8 crystals of space group P3m1 that contain sulfur, volume per atom, formation energy and density. All values calculated with PBEsol in VASP 6.6.1.

| crystal | volume per atom (Å³) | formation energy (eV/atom) | density (g/cm³) |
|---|---|---|---|
| LaScS3 | 22.31 | −1.943 | 4.17 |
| Mg3SeS2 | 23.68 | −1.341 | 2.52 |
| CaZn2SeS2 | 23.60 | −1.047 | 3.68 |
| ZnS | 19.23 | −0.815 | 4.21 |
| Cd4TeSe2S | 28.77 | −0.504 | 5.54 |
| MgCu5Se3S3 | 19.16 | −0.326 | 4.88 |
| Cu6TeSeS4 | 18.35 | −0.157 | 5.40 |
| Hg4Te2SeS | 30.84 | −0.132 | 7.87 |

Density and volume per atom show no clear relation in this table. Mean atomic mass (u) over volume per atom (Å³) gives density. A factor of 1.6605 converts the result to g/cm³.

The mean volume per atom is 25.99 Å³ among the 3 crystals that contain tellurium and 21.60 Å³ among the others. Of the crystals listed, Hg4Te2SeS has the largest volume per atom and Cu6TeSeS4 the smallest.